Calculations with r2SCAN+rVV10 in VASP gave the Fermi velocity and density of 13 crystals of three elements, which are collected in the table below.

\begin{tabular}{lrr}
\hline
crystal & mean Fermi velocity (×10⁵ m/s) & density (g/cm³) \\
\hline
NbSiC2 (R3m) & 3.25 & 4.74 \\
Lu2MgGa (Heusler) & 4.48 & 8.28 \\
TiNbMo2 (Heusler) & 5.14 & 8.52 \\
NbVMo2 (P4/mmm) & 6.83 & 8.96 \\
HfSiC2 (P-6m2) & 5.05 & 7.37 \\
Al2AuPd (Heusler) & 13.18 & 9.95 \\
CuPd2Sn (Heusler) & 9.72 & 10.74 \\
LaPdSn (half-Heusler) & 1.94 & 7.58 \\
TaWMo (P3m1) & 7.40 & 15.58 \\
Ni2CuSn (Heusler) & 6.53 & 9.68 \\
SiPb2C (P-6m2) & 3.56 & 6.82 \\
GeSnTe2 (P4mm) & 5.00 & 6.07 \\
Co2CuSn (Heusler) & 3.17 & 9.91 \\
\hline
\end{tabular}

The Fermi velocity and the density generally rose together: a higher Fermi velocity mostly went with a higher density. Compared with Co2CuSn, HfSiC2 had a higher Fermi velocity, 5.05 ×10⁵ m/s against 3.17 ×10⁵ m/s, and yet a lower density, 7.37 g/cm³ against 9.91 g/cm³, contrary to the tendency. In the comparison of GeSnTe2 with LaPdSn, the tendency did not hold either. GeSnTe2 reached the higher Fermi velocity of the two (5.00 ×10⁵ m/s versus 1.94 ×10⁵ m/s), yet its density (6.07 g/cm³) was lower than that of LaPdSn (7.58 g/cm³).